## Computed minimum direct gaps for crystals that contain lead

For 10 crystals that contain lead, we calculate the minimum direct gaps with PBE+U, running the calculations in SIESTA, and collect the results in the table below. The structures come from an earlier relaxation with PBE. The mean atomic mass does not come from the calculations. It follows directly from the chemical formula.

| crystal | structure | minimum direct gap (eV) | mean atomic mass (u) |
|---|---|---|---|
| SrTi2PbO6 | I-42m | 2.302 | 49 |
| Sr2HfPbO6 | P4/m | 1.430 | 66 |
| SrTi2PbO6 | P4/mmm | 2.378 | 49 |
| Ti2SnPb3O9 | P4mm | 2.281 | 65 |
| ZrTiPb2O6 | R3m | 2.904 | 65 |
| HfTiPb2Se6 | Pmm2 | 0.610 | 111 |
| ZrTiPb2O6 | P4/mmm | 2.058 | 65 |
| PbTiO3 | P4mm | 2.812 | 61 |
| TiSnPb2O6 | Pmm2 | 1.711 | 68 |
| HfSnPb2O6 | Pmm2 | 2.042 | 81 |

No crystal here has a minimum direct gap above that of ZrTiPb2O6 (R3m), 2.904 eV, and none falls below that of HfTiPb2Se6, 0.610 eV. Crystals with a larger minimum direct gap mostly have a lower mean atomic mass. The trend does not hold for ZrTiPb2O6 (R3m) and SrTi2PbO6 (I-42m). The minimum direct gap of ZrTiPb2O6 (R3m) (2.904 eV) exceeds that of SrTi2PbO6 (I-42m) (2.302 eV), while the mean atomic mass of ZrTiPb2O6 (R3m) (65 u) is higher than the 49 u of SrTi2PbO6 (I-42m). The mean minimum direct gap reaches 1.361 eV in the 3 crystals that contain hafnium and 2.349 eV in the remaining crystals.